The formation energy and mean nearest-neighbour distance of 12 crystals that contain arsenic were calculated with PBEsol, using VASP 6.6.1, and are collected in the table.

<table>
<tr><th>crystal</th><th>structure</th><th>formation energy (eV/atom)</th><th>mean nearest-neighbour distance (Å)</th></tr>
<tr><td>Sr2CuAsO6</td><td>Fm-3m</td><td>-1.854</td><td>2.04</td></tr>
<tr><td>SrPt2As2</td><td>P4/nmm</td><td>-0.776</td><td>2.67</td></tr>
<tr><td>SrNiWAs2</td><td>I-4m2</td><td>-0.431</td><td>2.61</td></tr>
<tr><td>B4AsP3</td><td>P-43m</td><td>-0.322</td><td>1.98</td></tr>
<tr><td>MgSnAs2</td><td>R3m</td><td>-0.214</td><td>2.58</td></tr>
<tr><td>AlGaIn2Sb2As2</td><td>Pc</td><td>-0.165</td><td>2.55</td></tr>
<tr><td>GaB4As2N3</td><td>R3m</td><td>-0.123</td><td>1.69</td></tr>
<tr><td>CdGeAs4O2</td><td>P-6m2</td><td>-0.003</td><td>2.50</td></tr>
<tr><td>CdHgAs4</td><td>P222_1</td><td>0.015</td><td>2.53</td></tr>
<tr><td>In3As2N</td><td>P3m1</td><td>0.062</td><td>2.40</td></tr>
<tr><td>B2AsN</td><td>R3m</td><td>0.065</td><td>1.71</td></tr>
<tr><td>AgBiAsI</td><td>Pmc2_1</td><td>0.152</td><td>2.67</td></tr>
</table>

AgBiAsI has the highest formation energy in the table (0.152 eV/atom), and Sr2CuAsO6 the lowest formation energy (-1.854 eV/atom). In this set, mean nearest-neighbour distance and formation energy do not appear to be related in any clear way.

Whether each of these crystals can actually be made is not shown by such calculations. Some are known only on paper.